For 7 crystals that contain caesium, we calculated the band gaps with LDA, using GPAW. The results are collected in the table below. The geometries used throughout were relaxed beforehand with PBEsol, a different method from the one used for the properties. The mean atomic mass is not produced by the calculations but is fixed by the formula.

<table>
<tr><th>crystal</th><th>mean atomic mass (u)</th><th>band gap (eV)</th></tr>
<tr><td>CsNbCl3 (P6_3/mmc)</td><td>66.4</td><td>0.0</td></tr>
<tr><td>Cs2LiBiBr6 (P4/mmm)</td><td>96.1</td><td>0.6</td></tr>
<tr><td>Cs2Pb2Br3Cl3 (Pmm2)</td><td>102.6</td><td>1.6</td></tr>
<tr><td>Cs2Pb2I3Br3 (Pmm2)</td><td>130.1</td><td>1.3</td></tr>
<tr><td>CsNaPb2I6 (P4/mmm)</td><td>133.2</td><td>1.1</td></tr>
<tr><td>CsKPb2I6 (P4/mmm)</td><td>134.8</td><td>1.1</td></tr>
<tr><td>CsAgPb2I6 (P4/mmm)</td><td>141.7</td><td>0.4</td></tr>
</table>

The mean atomic mass and the band gap do not appear to be related in any systematic way here. The 3 crystals that contain bromine have a mean band gap of 1.2 eV, compared with 0.7 eV for the rest. The band gap ranges from 0.0 eV for CsNbCl3 to 1.6 eV for Cs2Pb2Br3Cl3.